Gap between filled and empty levels and maximum atomic spin moment for point defects in crystals that contain iron

Below are 8 point defects in crystals that contain iron with their gap between filled and empty levels and maximum atomic spin moment. All values are calculated: r2SCAN, run in the unnamed plane-wave code.

```
crystal	crystal structure	defect	gap between filled and empty levels (eV)	max. spin moment of an atom (μB)
TaFePb2O6	Fm-3m	Pb vacancy, cell of 39 atoms	0.00	3.70
Nb2FePtSn2	I-42d	Nb-on-Fe antisite, cell of 24 atoms	0.00	1.30
FeNiSb	R3m	Fe vacancy, cell of 23 atoms	0.00	3.32
ScFeBi2O6	R3	4.17% Cl	0.00	3.71
KFeSe2	C2/c	Fe vacancy, cell of 31 atoms	0.26	3.35
FePS	P2_1/c	12.5% Si	0.28	1.13
BiFeO3	R3c	Bi-on-Fe antisite, cell of 30 atoms	0.89	3.77
La3FeO6	R3	16.7% N	1.52	2.95
```

The maximum atomic spin moment does not track the gap between filled and empty levels here, as far as I can see.